The volume per atom and band gap of 7 crystals that contain lithium are given in the table below. None of these values is measured: each was calculated with PBEsol in Quantum ESPRESSO.

| crystal | structure | volume per atom (Å³) | band gap (eV) |
|---|---|---|---|
| LiNbBr6 | R-3 | 27.1 | 1.2 |
| KLiS2 | P6_3/mmc | 23.1 | 0.7 |
| Li2La2Ge3 | Cmcm | 21.0 | 0.0 |
| LiBTeSe | Pmm2 | 20.1 | 0.0 |
| Li8TeS3 | Pm-3m | 16.8 | 2.4 |
| SrLi2TaNbO7 | I4mm | 11.7 | 1.6 |
| LiAgH2O2 | Pm | 10.2 | 0.0 |

No clear trend links the volume per atom to the band gap in this set of results.